Table of crystals of four elements with computed effective electron mass and mean nearest-neighbour distance

We computed effective electron mass and mean nearest-neighbour distance with PBE in CP2K 2026.2 for 7 crystals of four elements, and the table gives the results. Unlike the other columns, the mean atomic mass needs no calculation, since the formula fixes it.

| crystal | electron mass (mₑ) | mean nearest-neighbour distance (Å) | mean atomic mass (u) |
|---|---|---|---|
| TaPbSbO6 (F-43m) | 0.3 | 2.08 | 67.32 |
| TaNbAg2O6 (R3) | 0.9 | 2.03 | 58.56 |
| Sr2ZrHfO6 (P4/mmm) | 0.5 | 2.24 | 54.09 |
| Sr2TaGaO6 (Fm-3m) | 1.1 | 2.15 | 52.19 |
| CsLiTeO4 (I-4) | 0.9 | 2.08 | 47.35 |
| MgZnSn2O6 (R3) | 0.2 | 2.07 | 42.31 |
| K2NaAlF6 (Fm-3m) | 0.5 | 2.11 | 24.22 |

At one end of the effective electron mass range we find Sr2TaGaO6 with 1.1 mₑ, and at the other end MgZnSn2O6 with 0.2 mₑ. Knowing the effective electron mass of a crystal here tells you little about its mean nearest-neighbour distance.